Calculated values for films with (10-10) faces, band gap, electron affinity and ionisation energy

Using PBE+D3(BJ) in GPAW 26.7.0, we computed the band gap, electron affinity and ionisation energy of 9 films with (10-10) faces. The table summarizes what came out. Keep in mind that the geometries come from an earlier relaxation with PBE.

| crystal | crystal structure | film | band gap (eV) | electron affinity (eV) | ionisation energy (eV) |
|---|---|---|---|---|---|
| ZnS(10-10) | – | 13 Å, S at the surface | 2.172 | 3.85 | 6.019 |
| Mg2TeSe(10-10) | – | 7 Å, Se at the surface | 1.619 | 4.20 | 5.821 |
| MgTe(10-10) | wurtzite | 4.0 Å | 2.857 | 2.96 | 5.818 |
| Mg2TeS(10-10) | – | 7 Å, S at the surface | 1.487 | 4.16 | 5.650 |
| GaP(10-10) | wurtzite | 13.5 Å | 1.399 | 3.86 | 5.256 |
| InP(10-10) | wurtzite | 7.3 Å | 1.256 | 3.91 | 5.166 |
| GeC(10-10) | wurtzite | 8.4 Å, H-capped | 2.702 | 1.76 | 4.464 |
| Zn4TeS3(10-10) | – | 13 Å, Te at the surface | 0.758 | 3.69 | 4.453 |
| LiZnSb(10-10) | P6_3mc | 15.5 Å | 0.339 | 3.90 | 4.241 |

The band gap spans a range from 0.339 eV for LiZnSb(10-10) up to 2.857 eV for MgTe(10-10). The table shows a positive tendency between band gap and ionisation energy. A larger band gap mostly comes with a higher ionisation energy. A counterexample: GeC(10-10) (band gap 2.702 eV, ionisation energy 4.464 eV) and Mg2TeS(10-10) (band gap 1.487 eV, ionisation energy 5.650 eV). The band gap of GeC(10-10) is larger, yet its ionisation energy is lower.